# Summary of band gaps for crystals that contain silicon

The table lists the band gaps of 11 crystals that contain silicon, calculated with RPBE in Quantum ESPRESSO. The geometries used here came from an earlier relaxation with PBEsol. Unlike the other columns, the mean atomic mass was fixed by the formula alone.

| crystal | band gap (eV) | mean atomic mass (u) |
|---|---|---|
| LaIr3Si2 (P6/mmm) | 0.000 | 128.6 |
| PtSi (Pnma) | 0.000 | 111.6 |
| RuSi (P2_13) | 0.248 | 64.6 |
| SiGe (NiAs type) | 0.000 | 50.4 |
| Ni6Si2B (P-62m) | 0.000 | 46.6 |
| ZrSiGe2O8 (C2) | 4.688 | 32.7 |
| Si3Ge3N8 (R3) | 3.212 | 29.6 |
| ZnSiO3 (Cm) | 1.213 | 28.3 |
| Mg2Si (antifluorite) | 0.234 | 25.6 |
| Si2CN4 (Aea2) | 4.452 | 17.7 |
| Si2CN4 (P2_1/m) | 2.126 | 17.7 |

Across the table, the 3 crystals that contain nitrogen had a mean band gap of 3.263 eV, and the others one of 0.798 eV. Crystals with a larger band gap mostly had a lower mean atomic mass. ZrSiGe2O8 and Mg2Si went against this. ZrSiGe2O8 had the larger band gap, 4.688 eV against 0.234 eV, but its mean atomic mass, 32.7 u, was higher than the 25.6 u of Mg2Si.